### Crystals that contain molybdenum, minimum direct gaps

For 10 crystals that contain molybdenum, we calculated the minimum direct gaps with r2SCAN, using VASP. The results are collected in the following table. Keep in mind that the mean atomic mass comes from the chemical formula, not from the calculations.

| crystal | minimum direct gap (eV) | mean atomic mass (u) |
|---|---|---|
| WMoO6 (Imma) | 0.48 | 46.97 |
| W2MoTeO12 (Pmmm) | 0.55 | 48.95 |
| W3MoO12 (P4/mmm) | 0.55 | 52.47 |
| AlCuMo2O8 (P2) | 0.72 | 34.20 |
| MoTe3O12 (P4/mmm) | 0.73 | 41.92 |
| WMo2TeO12 (P4) | 1.03 | 43.46 |
| MoO3 (ReO3 type) | 1.30 | 35.99 |
| W2MoO9 (Cmmm) | 1.34 | 50.64 |
| Ba2MgMoO6 (Fm-3m) | 2.53 | 49.09 |
| Na4WMoO8 (F-43m) | 4.96 | 35.70 |

There is no clear connection between the mean atomic mass and the minimum direct gap of these crystals. Compare W2MoTeO12 and Ba2MgMoO6: with a mean atomic mass of 48.95 u and 49.09 u, they are very close, yet the minimum direct gap is 0.55 eV for one and 2.53 eV for the other. The largest minimum direct gap in the table belongs to Na4WMoO8, with 4.96 eV, and the smallest to WMoO6, with 0.48 eV.